# Outward shift of the neighbours, maximum shift of a host atom and defect formation energy for aluminium vacancies: calculated values

Listed below are 10 aluminium vacancies with their outward shift of the neighbours, maximum shift of a host atom and defect formation energy. All values were calculated with MACE-MPA-0 in MACE.

| crystal | crystal structure | defect | mean outward shift of neighbours (Å) | max. shift of a host atom (Å) | defect formation energy (eV) |
|---|---|---|---|---|---|
| Al3Ga2InP6 | Cm | Al vacancy (site 3 of 3), cell of 35 atoms | -0.638 | 2.2 | 3.381 |
| Al4C3 | R-3m | Al vacancy (1-fold site), cell of 27 atoms | 0.285 | 0.3 | 3.389 |
| Ti6Al5Ga | C2/m | Al vacancy (site 1 of 3), cell of 35 atoms | -0.002 | 0.0 | 2.611 |
| YAl3Ga2N6 | Cm | Al vacancy (site 3 of 3), cell of 35 atoms | 0.339 | 0.5 | 6.742 |
| TiAl6W | C2/m | Al vacancy (next to 8 Al, 3 Ti and 1 W), cell of 23 atoms | -0.047 | 0.2 | 1.937 |
| Al2Ga3SbAs4 | R3m | Al vacancy (next to 4 As), cell of 29 atoms | -0.182 | 0.2 | 3.197 |
| La3Al3N2O6 | Cm | Al vacancy (3-fold site), cell of 27 atoms | 0.037 | 1.9 | 6.706 |
| Al5Mo | R-3c | Al vacancy (next to 10 Al and 2 Mo), cell of 47 atoms | -0.053 | 0.2 | 0.861 |
| YScAl2N4 | R-3m | Al vacancy, cell of 31 atoms | 0.137 | 0.2 | 6.034 |
| Mg2Al3GaO8 | R-3m | Al vacancy, cell of 27 atoms | 0.189 | 0.3 | 11.983 |

The outward shift of the neighbours ranges from -0.638 Å for the Al vacancy in Al3Ga2InP6 to 0.339 Å for the Al vacancy in YAl3Ga2N6. A tendency can be seen for the outward shift of the neighbours to be larger where the defect formation energy is higher.

An exception is seen with the Al vacancy in Al3Ga2InP6 and the Al vacancy in TiAl6W: the Al vacancy in Al3Ga2InP6 has the higher defect formation energy (3.381 eV against 1.937 eV), yet its outward shift of the neighbours (-0.638 Å) is smaller than that of the Al vacancy in TiAl6W (-0.047 Å). Similar values of defect formation energy, 3.381 eV for the Al vacancy in Al3Ga2InP6 and 3.389 eV for the Al vacancy in Al4C3, go here with clearly different outward shifts of the neighbours: -0.638 Å and 0.285 Å.

The energies listed are for neutral defects, where atoms are exchanged with the pure elements.